A computational survey of density of states near the Fermi level and maximum shift of a host atom in molybdenum vacancies

This table lists 16 molybdenum vacancies together with their density of states near the Fermi level and maximum shift of a host atom, each computed with PBEsol as implemented in VASP.

| crystal | crystal structure | defect | DOS within 0.4 eV of the Fermi level (states/eV per atom) | max. shift of a host atom (Å) |
|---|---|---|---|---|
| WMoN2 | P3m1 | Mo vacancy (site 1 of 2), cell of 31 atoms | 0.37 | 0.173 |
| WMoN | I-4m2 | Mo vacancy, cell of 29 atoms | 0.50 | 0.180 |
| MoB2 | R-3m | Mo vacancy, cell of 23 atoms | 0.29 | 0.063 |
| MnAl2Mo3 | P4mm | Mo vacancy (next to 5 Al, 1 Mn and 8 Mo), cell of 23 atoms | 0.73 | 0.095 |
| Ag3Ir3W4Mo2 | Pm | Mo vacancy (next to 4 Ag, 4 Ir, 1 Mo and 3 W), cell of 23 atoms | 0.66 | 0.113 |
| Pt2MoSi3 | Pmc2_1 | Mo vacancy, cell of 23 atoms | 0.24 | 0.154 |
| MoP | P6_3/mmc | Mo vacancy (site 1 of 2), cell of 31 atoms | 0.42 | 0.085 |
| W4MoN5 | P-6m2 | Mo vacancy, cell of 39 atoms | 0.47 | 0.119 |
| HfMoN2 | P-6m2 | Mo vacancy, cell of 31 atoms | 0.45 | 0.345 |
| WMoSi4 | C2/m | Mo vacancy, cell of 35 atoms | 0.14 | 0.079 |
| IrMoO5 | Amm2 | Mo vacancy, +1.2% biaxial strain in the (001) plane, cell of 27 atoms | 0.48 | 0.617 |
| MoAs | P6_3/mmc | Mo vacancy (site 2 of 2), cell of 31 atoms | 0.49 | 0.091 |
| TiMoSi4 | P2/c | Mo vacancy, cell of 23 atoms | 0.36 | 0.158 |
| WMo3 | R-3m | Mo vacancy, cell of 31 atoms | 0.58 | 0.030 |
| ZrHfMo4 | F-43m | Mo vacancy, cell of 23 atoms | 0.81 | 0.122 |
| PtMoO4 | Cmmm | Mo vacancy, cell of 23 atoms | 0.44 | 0.184 |

The maximum shift of a host atom and the density of states near the Fermi level do not appear to be related in any systematic way here. Across the table, the maximum shift of a host atom spans from 0.030 Å in the Mo vacancy in WMo3 up to 0.617 Å in the Mo vacancy in IrMoO5.